Calculations with PBEsol in VASP were carried out for 13 aluminium-doped crystals that contain zinc. The table lists the resulting substitution energy and density of states near the Fermi level.

| crystal | crystal structure | defect | substitution energy (eV) | DOS within 0.4 eV of the Fermi level (states/eV per atom) |
|---|---|---|---|---|
| LaZnPt2 | P6_3/mmc | Al-doped, cell of 24 atoms | -0.708 | 0.47 |
| LaYZn5Pd5 | P3m1 | Al-doped, cell of 36 atoms | -0.196 | 0.43 |
| ZnPd6Pb | P4/mmm | Al-doped, cell of 32 atoms | -1.435 | 0.79 |
| Zn7Mo | Fm-3m | Al-doped, cell of 32 atoms | 0.060 | 0.27 |
| NbZn3 | Cu3Au type | Al-doped, cell of 32 atoms | -0.681 | 0.33 |
| MgZnAg6 | P4/mmm | Al-doped, cell of 32 atoms | 0.246 | 0.28 |
| Hf2ZnCuSi4 | P-4m2 | Al-doped, cell of 32 atoms | -0.061 | 0.19 |
| Zn3Pt3Ge2 | Pm | Al-doped, cell of 32 atoms | -0.903 | 0.33 |
| ZnAu2SnTe4 | I-42m | Al-doped, cell of 32 atoms | -0.678 | 0.25 |
| Zn2AuPtGe2 | R3m | Al-doped, cell of 24 atoms | -0.613 | 0.38 |
| ZnCu | R-3m | Al-doped, cell of 32 atoms | -0.177 | 0.26 |
| MnZnNi6 | P4/mmm | Al-doped, cell of 32 atoms | -1.248 | 1.15 |
| Lu2Zn17 | R-3m | Al-doped, cell of 38 atoms | 0.088 | 0.22 |

As a rule, where the substitution energy was higher, the density of states near the Fermi level was lower. The trend did not hold for Al-doped MgZnAg6 compared with Al-doped Hf2ZnCuSi4. Although Al-doped MgZnAg6 had the higher substitution energy (0.246 eV versus -0.061 eV), its density of states near the Fermi level (0.28 states/eV per atom) was higher than that of Al-doped Hf2ZnCuSi4 (0.19 states/eV per atom).

The tendency also failed for Al-doped LaYZn5Pd5 compared with Al-doped NbZn3. The substitution energy was higher for Al-doped LaYZn5Pd5, at -0.196 eV against -0.681 eV for Al-doped NbZn3, and yet the density of states near the Fermi level of Al-doped LaYZn5Pd5, at 0.43 states/eV per atom, was higher than the 0.33 states/eV per atom of Al-doped NbZn3. Al-doped MnZnNi6 came out with the highest density of states near the Fermi level, 1.15 states/eV per atom. At the other end, Al-doped Hf2ZnCuSi4 gave 0.19 states/eV per atom.